## Mean nearest-neighbour distance, formation energy and maximum zone-centre phonon frequency without LO shift in crystals of three elements, computed values

The table lists mean nearest-neighbour distance, formation energy and maximum zone-centre phonon frequency without LO shift for 10 crystals of three elements, all calculated at the SevenNet-l3i5+D3(BJ) level with SevenNet 0.13.0.

```
crystal         mean nearest-neighbour distance (Å)  formation energy (eV/atom)  max. phonon at Γ, no LO shift (cm⁻¹)
ScIn3O6 (R3)                                 2.1149                       −2.12                                600.10
GaInS3 (R32)                                 2.4821                       −0.63                                341.88
Ti3CO8 (R3m)                                 1.6225                       −2.35                               1192.48
In4Se3S (Pm)                                 2.6103                       −0.52                                262.46
ScAl5N6 (R3)                                 1.9003                       −1.56                                770.75
MgZn3Se4 (Cm)                                2.4672                       −0.79                                304.33
ScTaO4 (P-4m2)                               2.0227                       −3.09                                687.02
YAl3O6 (R3)                                  1.9108                       −3.16                                753.39
PbTiO3 (P4mm)                                2.0084                       −2.37                                653.53
LaLuO3 (R-3c)                                2.2123                       −3.63                                659.34
```

The maximum zone-centre phonon frequency without LO shift ranges from 262.46 cm⁻¹ for In4Se3S to 1192.48 cm⁻¹ for Ti3CO8. Crystals with a higher maximum zone-centre phonon frequency without LO shift mostly have a smaller mean nearest-neighbour distance, though not in every case. GaInS3 and MgZn3Se4 go against this: GaInS3 has the higher maximum zone-centre phonon frequency without LO shift (341.88 cm⁻¹ against 304.33 cm⁻¹), yet its mean nearest-neighbour distance is larger, 2.4821 Å against 2.4672 Å.